**Data on crystals that contain caesium: band gaps**

Calculations with LAK in VASP provided the band gaps for the 14 crystals that contain caesium in the following table. With PBE, the crystal structures had been relaxed prior to the calculations reported here. The mean atomic mass is not a result of the calculations but follows directly from the formula.

```
crystal       structure  band gap (eV)  mean atomic mass (u)
Cs6Cl4O            R-3c           2.00                    87
CsClO3              R3m           5.87                    43
Cs2HfI6           Fm-3m           2.64                   134
CsW2Se6           Fd-3m           0.00                   108
CsKINO8           I-4m2           0.00                    37
Cs2Cd2Br3Cl3      P-6m2           3.89                    84
Cs2PbF6           Fm-3m           4.38                    65
CsSb2Se6          Fd-3m           0.00                    94
Cs2ZnPbBr6         I4/m           2.55                   102
Cs2Sr2Br3Cl3      P-4m2           5.02                    79
Cs2Pb2Br3Cl3      P-4m2           2.62                   103
Cs2Zn3TeN2       P6/mmm           0.62                    77
CsKTl2F6          F-43m           2.36                    69
Cs2Cu2I3Cl3          Cm           0.00                    88
```

The mean atomic mass and the band gap show no clear relation in this table. A mean band gap of 0.88 eV holds for the 3 crystals that contain iodine, against 2.66 eV for all others.